The values below are calculated, not measured. They give the band gap, mean nearest-neighbour distance and formation energy of 10 crystals that contain lithium, from revTPSS runs in VASP. The mean atomic mass comes from the formula alone, not from the calculations.

```
crystal    structure  mean atomic mass (u)  band gap (eV)  mean nearest-neighbour distance (Å)  formation energy (eV/atom)
Li2HfTeO6         R3                    42           3.39                                1.958                     −2.1864
LiNbO3           R-3                    30           3.82                                1.954                     −2.3990
LiPb         WC type                   107           0.00                                3.040                     −0.2022
LiScTeS         Pmm2                    53           0.00                                2.519                     −1.3835
Li2NbVO6       Fm-3m                    25           0.61                                2.051                     −2.1259
Li2SnTeO6         R3                    36           2.09                                1.959                     −1.6180
LiTaO3           R-3                    47           4.48                                1.961                     −2.6242
LiPd         WC type                    57           0.00                                2.617                     −0.3344
LiSbSe2         Pmmn                    72           0.28                                2.758                     −0.6953
LiSb2           Pa-3                    83           0.00                                2.698                      0.0509
```

Group the crystals that contain oxygen. There are 5 of them, with a mean band gap of 2.88 eV. The others average 0.06 eV. In most cases, a crystal with a higher formation energy has a smaller band gap. This is a tendency, not a law. Compare Li2SnTeO6 and Li2NbVO6: formation energy −1.6180 eV/atom and −2.1259 eV/atom, band gap 2.09 eV and 0.61 eV. Here the crystal with the higher formation energy has the larger band gap, against the trend.